## Computed mean nearest-neighbour distance, elastic constant C11 and Young's modulus for a set of crystals that contain scandium

For 11 crystals that contain scandium, the table gives the mean nearest-neighbour distance, elastic constant C11 and Young's modulus as calculated with PET-OMAD-S+D3(BJ). The calculations were run in UPET 0.3.1.

| crystal | structure | mean nearest-neighbour distance (Å) | C11 (GPa) | Young's modulus (GPa) |
|---|---|---|---|---|
| YSc2InN4 | P4mm | 2.2073 | 385.69 | 315 |
| ScBi2SbS6 | R3m | 2.6509 | 90.62 | 64 |
| ScAsTe2Se | R3m | 2.7404 | 96.27 | 88 |
| YScAlN3 | P3m1 | 2.1897 | 378.47 | 322 |
| YScGa2N4 | R-3m | 2.1862 | 372.05 | 208 |
| YSc2N3 | I4/mmm | 2.1971 | 395.51 | 364 |
| YScCl6 | R3 | 2.4864 | 35.31 | 21 |
| ScInN2 | R-3m | 2.2421 | 391.11 | 288 |
| ScInN2 | I4_1/amd | 2.2098 | 325.67 | 292 |
| Sc5In3N8 | P3m1 | 2.1312 | 229.19 | 173 |
| ScInN2 | P4/mmm | 2.2595 | 398.89 | 315 |

In this table, a higher elastic constant C11 mostly goes along with a higher Young's modulus. This does not hold for ScInN2 (R-3m) and YScAlN3. Although ScInN2 (R-3m) has the higher elastic constant C11 of the two (391.11 GPa against 378.47 GPa), its Young's modulus is lower, at 288 GPa against 322 GPa. The highest elastic constant C11 in the table belongs to ScInN2 (P4/mmm) (398.89 GPa), and the lowest to YScCl6 (35.31 GPa).